Table of minimum optical phonon frequency and elastic constant C11 for crystals of space group R-3m

Listed here are the minimum optical phonon frequency and elastic constant C11 of 13 crystals of space group R-3m. All values were obtained from r2SCAN calculations run in the unnamed code.

| crystal | min. optical phonon at Γ (cm⁻¹) | C11 (GPa) |
|---|---|---|
| In2AsP | 85 | 124 |
| ZrTaGe2 | 124 | 225 |
| LiBiTe2 | 41 | 65 |
| SnN3 | 113 | 198 |
| HfNbB2 | 181 | 359 |
| Ta2Nb3 | 109 | 249 |
| SiSn | 62 | 84 |
| Re2W3 | 123 | 582 |
| SrSi2 | 129 | 124 |
| YCuO2 | 127 | 192 |
| LiCoO2 | 248 | 400 |
| Mg3Sn2S2 | -67 | 48 |
| ZrAlC2 | 181 | 380 |

The highest elastic constant C11 in the table is found for Re2W3 (582 GPa), and the lowest elastic constant C11 for Mg3Sn2S2 (48 GPa). Where a crystal has a higher elastic constant C11 than another, its minimum optical phonon frequency is in most cases higher as well. Exceptions exist, such as Ta2Nb3 compared with SrSi2. The elastic constant C11 of Ta2Nb3 (249 GPa) is higher than that of SrSi2 (124 GPa), but its minimum optical phonon frequency (109 cm⁻¹) is lower than 129 cm⁻¹. The mean elastic constant C11 is 110 GPa for the 3 crystals that contain tin and 270 GPa for all others in the table.

In the table above, imaginary phonon frequencies are listed as negative numbers. Where such a frequency appears, the structure is not stable in the form given.